**Calculated volume per atom and formation energy: crystals of three elements**

11 crystals of three elements, volume per atom and formation energy. All values calculated with PBE+D2 in Quantum ESPRESSO.

| crystal | structure | volume per atom (Å³) | formation energy (eV/atom) |
|---|---|---|---|
| Sc2Ge2Te5 | P-3m1 | 27.83 | -0.661 |
| Al2SbAs | R3m | 25.47 | -0.250 |
| Al3SbAs2 | P3m1 | 24.47 | -0.312 |
| Al3As2P | P3m1 | 21.69 | -0.508 |
| Sc2Ge2S5 | P-3m1 | 20.43 | -1.156 |
| Ni2SbAs | P-6m2 | 15.63 | -0.219 |
| YInN2 | P4/mmm | 13.83 | -0.798 |
| Co2AgPd | P-6m2 | 13.42 | 0.297 |
| Si4GeC3 | P-43m | 12.59 | 0.168 |
| YAl3N4 | Pmmm | 10.19 | -1.188 |
| Li7AgO4 | P-43m | 9.14 | -1.740 |

The data show no clear dependence of formation energy on volume per atom. The volume per atom of Sc2Ge2Te5, 27.83 Å³, is the largest in the table. That of Li7AgO4, 9.14 Å³, is the smallest.